**Table of band gap and Young's modulus for crystals that contain lithium**

Calculated with PBEsol in the unnamed code: band gap and Young's modulus for 16 crystals that contain lithium.

```
crystal         structure  band gap (eV)  Young's modulus (GPa)
LiTaCu2Te4          P-42m           1.00                  26.68
LiIn2BiS2           I-4m2           0.00                  34.47
Li2CdAg             F-43m           0.00                  35.22
Li2In4Bi2SeS3          C2           0.00                  35.39
LiIn3          Cu3Au type           0.00                  35.41
Li2TaNbSe6             R3           0.49                  36.26
Li4PH              I4_1/a           1.09                  36.65
LiAg            CsCl type           0.00                  39.91
LiInS2              I-42d           2.17                  42.60
CaLiBi             P4/nmm           0.68                  60.24
Li2ZnAl              Pmma           0.00                  98.41
LiAlO2           P4_12_12           4.63                 127.23
LiRhO2               R-3m           1.37                 134.24
Li3In2CoO6           C2/m           1.29                 142.35
Li3AlGa2O6           C2/m           4.49                 217.32
LiAlO2               R-3m           6.37                 259.61
```

A higher Young's modulus generally goes with a larger band gap here, though not in every case. One exception: the Young's modulus of LiAg is higher than that of LiTaCu2Te4, 39.91 GPa against 26.68 GPa, yet its band gap, 0.00 eV, is smaller than 1.00 eV.

A further exception is Li2ZnAl versus Li4PH. Despite the higher Young's modulus of Li2ZnAl, 98.41 GPa against 36.65 GPa, its band gap is smaller, 0.00 eV against 1.09 eV. The 5 crystals that contain oxygen have a mean Young's modulus of 176.15 GPa, the rest 43.75 GPa.

PBEsol usually gives band gaps smaller than measured.